# Crystals that contain selenium: maximum zone-centre phonon frequency without LO shift and Young's modulus

For 12 crystals that contain selenium we have calculated the maximum zone-centre phonon frequency without LO shift and Young's modulus with PET-MAD-S 1.6+D3(BJ), and the runs were done in UPET. The results are tabulated below.

| crystal | structure | max. phonon at Γ, no LO shift (cm⁻¹) | Young's modulus (GPa) |
|---|---|---|---|
| Sn4Te3SeS4 | P3m1 | 304.2 | 38 |
| Ga2TeSe | P-6m2 | 304.2 | 40 |
| BiSb3Te5Se | Cm | 176.7 | 42 |
| Ga4Tl4Se7S | Pm | 277.2 | 42 |
| GaInSe2 | P-3m1 | 269.1 | 44 |
| GeSn2Se4S2 | Cm | 322.1 | 49 |
| GaInSeS | R3m | 308.4 | 49 |
| AlGa2InSe4 | P3m1 | 400.1 | 49 |
| ZrHf2Se4S2 | Cm | 297.4 | 53 |
| Al8Se7S | P3m1 | 456.5 | 57 |
| Hf4SeS7 | P3m1 | 328.5 | 57 |
| WMoSe3S | Pm | 398.9 | 84 |

On the whole, crystals with a higher Young's modulus also have a higher maximum zone-centre phonon frequency without LO shift. The tendency is not without exceptions. It does not hold for GaInSe2 against Sn4Te3SeS4: Young's modulus 44 GPa against 38 GPa, but maximum zone-centre phonon frequency without LO shift 269.1 cm⁻¹ against 304.2 cm⁻¹, so the maximum zone-centre phonon frequency without LO shift of GaInSe2 is lower. Of the crystals listed, Al8Se7S has the highest maximum zone-centre phonon frequency without LO shift, at 456.5 cm⁻¹, whilst BiSb3Te5Se has the lowest, at 176.7 cm⁻¹. Taking only the 3 crystals that contain tellurium gives a mean maximum zone-centre phonon frequency without LO shift of 261.7 cm⁻¹. The rest of the table gives 339.8 cm⁻¹. A caution: some of these crystals exist only on paper, and calculations like these cannot show whether they can be made.